**Ionisation energy, electron affinity and band gap of films that contain lead**

The ionisation energy, electron affinity and band gap of 6 films that contain lead fill the table below. None of these numbers is measured. GPAW computes them all with PBE0@PBE. All calculations start from crystal structures that PBE has already relaxed.

| crystal | crystal structure | film | ionisation energy (eV) | electron affinity (eV) | band gap (eV) |
|---|---|---|---|---|---|
| Ca2PbF6(10-10) | P-3m1 | 3.5 Å | 9.1 | 2.866 | 6.256 |
| Cs2PbCl6(111) | Fm-3m | 6.3 Å | 8.4 | 4.853 | 3.527 |
| PbS(001) | rock salt | 6.0 Å | 5.3 | 2.367 | 2.944 |
| SnPbTeSe(11-20) | R3m | 4.5 Å | 5.4 | 3.055 | 2.360 |
| Pb2SeS(110) | P4/mmm | 12.2 Å | 5.2 | 2.853 | 2.308 |
| PbSe(001) | rock salt | 15.5 Å | 5.2 | 3.408 | 1.764 |

The band gap ranges from 1.764 eV for PbSe(001) up to 6.256 eV for Ca2PbF6(10-10). Where the band gap is larger, the ionisation energy tends to be higher too. The trend does not hold for PbS(001) and SnPbTeSe(11-20). The band gap of PbS(001) (2.944 eV) exceeds that of SnPbTeSe(11-20) (2.360 eV), while the ionisation energy of PbS(001) (5.3 eV) is lower than the 5.4 eV of SnPbTeSe(11-20).